# Minimum direct gaps of crystals that contain zinc

Calculated minimum direct gaps for 12 crystals that contain zinc. Method: HSE06+D3(BJ)-ATM. Code: the unnamed code. Crystal structures: relaxed with PBE first. The values here were calculated on those. Mean atomic mass was taken from the chemical formula. No calculation involved.

```
crystal,minimum direct gap (eV),mean atomic mass (u)
Mg3ZnO4 (R-3m),4.926,25
MgZnO2 (P3m1),3.410,30
ZnO (P6_3mc),2.344,41
InGaZnO4 (R3m),2.788,45
ZnS (P6_3mc),3.257,49
MgZn2Cd2S5 (R3m),2.602,54
ZnCd3O4 (P-43m),1.207,58
Zn2SeS (P3m1),2.456,60
Zn3CdSe2S2 (P3m1),1.746,66
ZnSe (P6_3mc),2.278,72
ZnCdTeSe (R3m),1.539,96
ZnTe (P6_3mc),2.080,96
```

Minimum direct gap and mean atomic mass tend to move in opposite directions here. There are exceptions. Compare ZnSe and ZnCd3O4. ZnSe has the larger minimum direct gap, 2.278 eV against 1.207 eV. But its mean atomic mass is higher, 72 u against 58 u. A further exception is ZnS versus ZnO. ZnS has minimum direct gap 3.257 eV and mean atomic mass 49 u. ZnO has minimum direct gap 2.344 eV and mean atomic mass 41 u. The larger minimum direct gap goes with the higher mean atomic mass here too. 3 crystals contain magnesium. Their mean minimum direct gap is 3.646 eV. The others average 2.188 eV. Not all of these crystals may be possible to make. Calculations of this kind cannot tell. Some are only known on paper.